### Crystals that contain selenium: calculated volume per atom and density

I calculated volume per atom and density for 18 crystals that contain selenium with CHGNet 0.3.0+D3(BJ), using the chgnet package. The results are collected in the table below. The column with the mean atomic mass comes from the formulas, not from the calculations.

```
crystal	mean atomic mass (u)	volume per atom (Å³)	density (g/cm³)
W2Se3S (Cm)	106	19.3	9.11
W3MoSe5S3 (P3m1)	95	18.9	8.32
WMoSe4 (Pmmn)	99	19.9	8.29
WMoSe4 (P-6m2)	99	19.9	8.28
HfSe2 (Pa-3)	112	23.3	7.99
Hf2Se3S (P-3m1)	104	23.2	7.48
MoSe2 (P6_3/mmc)	85	19.8	7.10
HfSnSe4 (P-3m1)	102	24.3	6.98
ZrPtSe2S2 (C2/m)	85	20.4	6.91
Mo2Se3S (P3m1)	77	19.1	6.68
ZnHgSeS (P3m1)	94	24.2	6.46
Cd3Hg2Se5 (I-4m2)	113	29.2	6.46
InSe (R3m)	97	29.1	5.53
SnSeS (C2/m)	77	23.5	5.41
In4Se3S (R3m)	91	28.3	5.35
GaSe (P6_3/mmc)	74	23.8	5.18
SrSe (rock salt)	83	30.1	4.59
Al2SeS (P-3m1)	41	21.8	3.15
```

Of all the crystals, SrSe has the largest volume per atom, at 30.1 Å³, and W3MoSe5S3 has the smallest, at 18.9 Å³. Sorting by density shows a tendency: the crystals with a higher density mostly have a smaller volume per atom.

This does not hold for Cd3Hg2Se5 and Al2SeS. Although Cd3Hg2Se5 has the higher density (6.46 g/cm³ against 3.15 g/cm³), its volume per atom of 29.2 Å³ is larger than that of Al2SeS, 21.8 Å³. Although the atoms of Cd3Hg2Se5 take up more room than those of Al2SeS, Cd3Hg2Se5 is the denser of the two. This follows from the mean atomic mass, which is 113 u for Cd3Hg2Se5 and 41 u for Al2SeS. Since density is that mass over the volume per atom, the heavier atoms outweigh the extra volume. Averaged over the 5 crystals that contain molybdenum, the volume per atom is 19.5 Å³, against 24.7 Å³ for the remaining ones.